Below are 8 point defects in crystals that contain germanium with their maximum gap near the Fermi level and maximum atomic spin moment, all calculated with r2SCAN using the unnamed plane-wave code. The geometries come from an earlier relaxation with another method, PBE.

```
crystal	crystal structure	defect	max. gap near the Fermi level (eV)	max. spin moment of an atom (μB)
Si5GeN8	I-4	B-doped, cell of 56 atoms	4.1	0.1
In2SiGeO7	Cm	Hg-doped, cell of 44 atoms	2.2	0.2
Si2GeO6	C2	Ga-doped, cell of 36 atoms	4.8	0.2
SiGeSnN4	Pm	Al-doped, cell of 28 atoms	2.1	0.2
AlGaGeO5	Pc	Al vacancy (5-fold site), cell of 31 atoms	2.4	0.6
Si3Ge3N8	Pm	Si vacancy (site 2 of 3), cell of 41 atoms	2.0	0.7
GeSnO4	P2_1/c	Sn vacancy, cell of 35 atoms	0.8	0.7
Si3GeO8	Immm	Fe-doped, cell of 36 atoms	1.0	1.6
```

The largest maximum gap near the Fermi level belongs to Ga-doped Si2GeO6, at 4.8 eV, and the smallest maximum gap near the Fermi level to the Sn vacancy in GeSnO4, at 0.8 eV. Crystals with a larger maximum atomic spin moment mostly have a smaller maximum gap near the Fermi level. The Al vacancy in AlGaGeO5 breaks this tendency: its maximum atomic spin moment is larger than that of Al-doped SiGeSnN4 (0.6 μB against 0.2 μB), yet its maximum gap near the Fermi level is larger (2.4 eV against 2.1 eV).